**Crystals of two elements: Poisson's ratio, volume per atom, density and longitudinal speed of sound**

Calculated values (EAM, LAMMPS 22 Jul 2025) of the Poisson's ratio, volume per atom, density and longitudinal speed of sound for 10 crystals of two elements follow.

```
crystal   structure  Poisson's ratio  volume per atom (Å³)  density (g/cm³)  longitudinal speed of sound (km/s)
Au3Pt5       I4/mmm             0.35                16.642            19.54                               3.243
TiW4           C2/m             0.28                16.248            16.01                               5.037
Co3Pt    Cu3Au type             0.37                11.861            13.02                               4.523
NiAg2          Immm             0.36                15.431             9.84                               4.153
NiMo3          P2/m             0.29                14.953             9.62                               5.670
Ni7Cu         Fm-3m             0.29                11.010             8.94                               5.664
CoCu3          R-3m             0.32                11.652             8.89                               4.812
FeCo4          C2/m             0.36                11.206             8.64                               5.222
Fe7Co          C2/m             0.31                11.647             8.02                               5.902
Al7Pt         Fm-3m             0.31                15.710             5.07                               5.616
```

On the whole, as longitudinal speed of sound rises, density falls, with some departures. An exception: NiMo3, with longitudinal speed of sound 5.670 km/s, has a density of 9.62 g/cm³, while FeCo4, with longitudinal speed of sound 5.222 km/s, has 8.64 g/cm³. So NiMo3 has the higher longitudinal speed of sound, but its density is higher. Longitudinal speed of sound ranges from 3.243 km/s for Au3Pt5 to 5.902 km/s for Fe7Co. Mean longitudinal speed of sound: 4.461 km/s for the 3 crystals that contain platinum, 5.209 km/s for the rest.